The following table holds results for 10 crystals that contain tellurium, namely their bulk modulus, formation energy and volume per atom. These were computed with PBEsol in VASP 6.6.1. The mean atomic mass follows from the formula of each crystal, so it is known before any calculation is run.

```
crystal               bulk modulus (GPa)  formation energy (eV/atom)  mean atomic mass (u)  volume per atom (Å³)
Zn4TeSeS2 (Pm)                        65                      −0.621                  66.5                22.117
Ga2TeS (R-3m)                         65                      −0.279                  74.8                20.842
Be3CdTe3Se (Pmm2)                     58                      −0.400                  75.2                23.415
Sb2TeSeS (P2_1/m)                     28                      −0.209                  96.4                27.891
ZnTe (rock salt)                      65                      −0.164                  96.5                22.691
Zn2HgTeSe2 (P3m1)                     54                      −0.415                 102.8                26.312
Cd3Hg3TeSe2S3 (P31m)                  53                      −0.332                 110.1                27.763
NaAgHgTe2 (P-4m2)                     39                      −0.259                 117.3                29.549
RbLuTe2 (R-3m)                        31                      −1.303                 128.9                34.884
HgZnTe2 (P3m1)                        45                      −0.244                 130.3                31.185
```

The bulk modulus mostly runs against the volume per atom, so that a larger volume per atom tends to come with a lower bulk modulus. One exception is HgZnTe2 compared with Sb2TeSeS: its volume per atom is larger, 31.185 Å³ against 27.891 Å³, but its bulk modulus of 45 GPa is higher than the 28 GPa of Sb2TeSeS. The crystals Sb2TeSeS and Cd3Hg3TeSe2S3 have nearly the same volume per atom, 27.891 Å³ and 27.763 Å³, but clearly different values of the bulk modulus, 28 GPa and 53 GPa.

These results do not tell whether every crystal listed can actually be made. Some are known only from calculations.